Using VASP with PBEsol, we computed density, net spin moment per atom and volume per atom for 10 crystals of space group Amm2. The values follow.

```
crystal	density (g/cm³)	net moment per atom (μB)	volume per atom (Å³)
FeCoB2	7.411	0.2	7.6
CrFe2B3	6.823	0.6	8.0
FeCoNi	9.028	1.6	10.6
Fe3Co4Ni	8.969	1.8	10.7
Fe7Ni2W	10.188	1.5	11.3
Co5Pd3	10.498	1.3	12.1
MnFe3Co2Pt2	12.266	1.9	12.4
KHf2FeO6	6.707	0.5	13.6
Ta2VMn3Sn2	10.922	0.6	15.5
Zr4MnAl7	4.934	0.2	17.1
```

- The density spans from 4.934 g/cm³ for Zr4MnAl7 to 12.266 g/cm³ for MnFe3Co2Pt2.
- Crystals whose net spin moment per atom is larger tend to have a higher density as well.
- One case against the tendency is Fe3Co4Ni versus Ta2VMn3Sn2: net spin moment per atom 1.8 μB against 0.6 μB, but density 8.969 g/cm³ against 10.922 g/cm³, so the density of Fe3Co4Ni is lower.